The following table gives calculated values for 10 crystals that contain boron: the formation energy, density and volume per atom, obtained with r2SCAN in the unnamed code. Note on the mass column: these values follow from the formulas and are not calculated results.

| crystal | mean atomic mass (u) | formation energy (eV/atom) | density (g/cm³) | volume per atom (Å³) |
|---|---|---|---|---|
| GaB5Sb6 (Cm) | 71 | 0.320 | 6.02 | 19.6 |
| Mg6Si2B (P-62m) | 24 | 0.030 | 2.23 | 17.6 |
| Pt2B (P4/mmm) | 134 | -0.109 | 17.14 | 13.0 |
| GaB5P6 (P31m) | 26 | -0.372 | 3.32 | 12.9 |
| Rh2B (Pnnm) | 72 | -0.296 | 10.05 | 11.9 |
| Al3In2BN6 (P3m1) | 34 | -0.712 | 4.94 | 11.3 |
| LaCr2B6 (Immm) | 34 | -0.497 | 5.95 | 9.5 |
| VCoB2 (I-4m2) | 33 | -0.579 | 6.57 | 8.3 |
| AlBN2 (P3m1) | 16 | -1.104 | 3.34 | 8.2 |
| CoNi2B3 (C2/m) | 35 | -0.259 | 7.41 | 7.8 |

Of the crystals in the table, Pt2B has the highest density (17.14 g/cm³) and Mg6Si2B has the lowest density (2.23 g/cm³). Crystals with a higher mean atomic mass tend to have a higher density as well, though not without exception. Compare Al3In2BN6 with VCoB2: the mean atomic mass is higher for Al3In2BN6 (34 u) than for VCoB2 (33 u), while the density of Al3In2BN6 (4.94 g/cm³) is lower than that of VCoB2 (6.57 g/cm³). This is an exception to the tendency. The atoms of Al3In2BN6 weigh more on average than those of VCoB2, yet Al3In2BN6 is less dense. The reason is the volume per atom, which is 11.3 Å³ for Al3In2BN6 and 8.3 Å³ for VCoB2.